Sheets that contain sulfur: computed ionisation energy, electron affinity and band gap

Listed are 8 sheets that contain sulfur with their ionisation energy, electron affinity and band gap, all calculated with HSEsol as implemented in VASP. All crystal structures are those relaxed with PBE+D3(BJ) before the present runs.

| crystal | form | ionisation energy (eV) | electron affinity (eV) | band gap (eV) |
|---|---|---|---|---|
| Sb2S3 | single layer | 6.2 | 5.039 | 1.137 |
| ZrHfS4 | 2 layers | 6.9 | 5.191 | 1.740 |
| Al2SeS | parallel, Se over Al | 6.4 | 3.992 | 2.393 |
| ZrS2 | parallel, S over Zr | 7.0 | 5.303 | 1.651 |
| WMoS4 | 2 layers | 5.8 | 3.978 | 1.843 |
| GaS | turned 180°, S over S | 6.6 | 3.716 | 2.931 |
| WS2 | parallel, S over S | 6.0 | 3.716 | 2.246 |
| SnS2 | single layer | 7.4 | 5.051 | 2.336 |

In general, the ionisation energy is higher where the electron affinity is larger. Compare Sb2S3 with GaS: the electron affinity is 5.039 eV against 3.716 eV, while the ionisation energy is 6.2 eV against 6.6 eV, so the ionisation energy of Sb2S3 is lower despite its larger electron affinity.